For each of 12 crystals of space group Amm2 that contain oxygen, the workflow calculated the volume per atom, lattice parameter b and minimum direct gap with LDA, using Quantum ESPRESSO 7.5. The results are collected in the following table.

```
crystal,volume per atom (Å³),b (Å),minimum direct gap (eV)
ZrTiPb2O6,13.1,7.944,2.18
Sr2LaNbO6,16.8,6.227,1.84
BaZr2PbO6,14.2,5.837,3.75
BaSrZr2O6,14.1,5.830,3.49
SrZrO3,13.8,5.778,3.69
ZrGeO3,13.6,5.756,2.96
RbNbO3,12.9,5.698,2.61
Sr2ScNbO6,12.8,5.656,1.51
Sr2HfTiO6,12.6,5.642,2.85
MgZrO3,13.7,5.615,2.33
KNbO3,12.4,5.612,2.54
BaTiO3,12.4,5.605,2.23
```

Looking at the lattice parameter b column, ZrTiPb2O6 stands at the top with 7.944 Å, whereas BaTiO3, at 5.605 Å, has the smallest lattice parameter b of the table. Across the table, crystals with a larger lattice parameter b mostly have a larger volume per atom as well, although the link is not strict. A counterexample appears with ZrTiPb2O6 and BaSrZr2O6: with 7.944 Å against 5.830 Å, ZrTiPb2O6 has the larger lattice parameter b, and still its volume per atom is smaller, at 13.1 Å³ compared with 14.1 Å³. Likewise, RbNbO3 has a larger lattice parameter b than MgZrO3 (5.698 Å against 5.615 Å), and still the volume per atom of RbNbO3 is smaller, with 12.9 Å³ compared with 13.7 Å³. The 3 crystals that contain titanium have a mean lattice parameter b of 6.397 Å, while the remaining crystals average 5.779 Å.

Because LDA usually gives slightly smaller volumes than measured, the densities obtained with it are slightly too high.